A computational survey of ionisation energy and minimum direct gap in films with (100) faces that contain oxygen

We report the ionisation energy and minimum direct gap of 9 films with (100) faces that contain oxygen. All values were obtained from r2SCAN calculations performed with VASP. The geometries used here were obtained from an earlier relaxation with PBE.

| crystal | crystal structure | film | ionisation energy (eV) | minimum direct gap (eV) |
|---|---|---|---|---|
| SnCO4(100) | I-4 | 9.7 Å | 8.8 | 2.694 |
| HfO2(100) | Pca2_1 | 10.5 Å | 7.4 | 4.571 |
| GeSnO4(100) | Pmn2_1 | 9.3 Å | 7.0 | 0.781 |
| TiSiO4(100) | Pmn2_1 | 8.5 Å | 6.6 | 2.549 |
| SnO2(100) | I4/m | 16.2 Å | 7.5 | 1.367 |
| CdSnO3(100) | C2/m | 11.6 Å | 7.2 | 1.270 |
| ZnSnO3(100) | C2/m | 12.6 Å | 6.4 | 1.147 |
| SiO2(100) | rutile | 14.8 Å | 9.0 | 5.344 |
| TiO2(100) | – | 9 Å, O at the surface | 8.1 | 2.752 |

In general, the minimum direct gap is larger where the ionisation energy is higher, although the relation is not strict. This tendency is not without exceptions. Although SnCO4(100) has the higher ionisation energy (8.8 eV against 7.4 eV for HfO2(100)), its minimum direct gap of 2.694 eV is smaller than that of HfO2(100), 4.571 eV. A comparable exception arises for CdSnO3(100) and TiSiO4(100). The higher ionisation energy belongs to CdSnO3(100) (7.2 eV, compared with 6.6 eV for TiSiO4(100)), but the minimum direct gap of CdSnO3(100), 1.270 eV, is smaller than that of TiSiO4(100), 2.549 eV. Among the crystals considered, SiO2(100) has the highest ionisation energy (9.0 eV), while ZnSnO3(100) has the lowest (6.4 eV). A similar ionisation energy does not imply a similar minimum direct gap, as the case of HfO2(100) (7.4 eV, 4.571 eV) and SnO2(100) (7.5 eV, 1.367 eV) shows.